We calculated the formation energy, effective electron mass and effective hole mass of 8 crystals that contain phosphorus with r2SCAN+rVV10, using the unnamed code, and collect the values below.

| crystal | structure | formation energy (eV/atom) | electron mass (mₑ) | hole mass (mₑ) |
|---|---|---|---|---|
| Al5As3P2 | R3m | -0.65 | 0.316 | 0.32 |
| Al3As2P | P3m1 | -0.64 | 0.320 | 0.30 |
| AlGa2In2P5 | I-4m2 | -0.47 | 0.375 | 0.25 |
| GePS3 | Pc | -0.36 | 0.676 | 1.37 |
| SnPBr | P3m1 | -0.30 | 0.416 | 0.61 |
| In6SbAs2P3 | P31m | -0.30 | 0.041 | 0.10 |
| SiPS3 | Pc | -0.26 | 0.695 | 1.66 |
| B6P5N | P-62m | -0.12 | 0.210 | 0.24 |

The effective electron mass is largest for SiPS3 at 0.695 mₑ and smallest for In6SbAs2P3 at 0.041 mₑ. Crystals with a larger effective hole mass mostly have a larger effective electron mass as well. Al5As3P2 and AlGa2In2P5 go against this tendency. Al5As3P2 has the larger effective hole mass (0.32 mₑ against 0.25 mₑ), yet its effective electron mass, 0.316 mₑ, is smaller than that of AlGa2In2P5, 0.375 mₑ. Crystals that contain arsenic (3 in the table) reach a mean effective electron mass of 0.226 mₑ, compared with 0.474 mₑ for the rest.